For 15 crystals of space group P2/m that contain arsenic, the density and lattice parameter b were calculated with PET-OMat-S, using UPET. The results are given in the table below.

```
crystal     density (g/cm³)  b (Å)
CrFeAs4                6.98  2.923
Fe3NiAs8               7.36  2.946
OsAsP                 10.12  2.981
CrMoAs4                6.75  3.088
CoAsS                  6.05  3.376
NbMoAs4                7.57  3.378
TaNbAs4                8.60  3.425
Cr3CoAs4               6.82  3.616
Cr3FeAs4               6.71  3.627
Cr3RuAs4               7.12  3.691
GaAlAs2                4.20  4.083
NaScZn4As4             5.19  4.129
BaNiPdAs2              6.92  4.310
RbMg4ScAs4             3.61  4.371
BaCaMg4As4             3.69  4.457
```

The density ranges from 3.61 g/cm³ for RbMg4ScAs4 to 10.12 g/cm³ for OsAsP. In most cases, a higher density goes together with a smaller lattice parameter b. One exception: Cr3RuAs4 has a higher density than CoAsS (7.12 g/cm³ against 6.05 g/cm³), while the lattice parameter b of Cr3RuAs4 is larger (3.691 Å against 3.376 Å).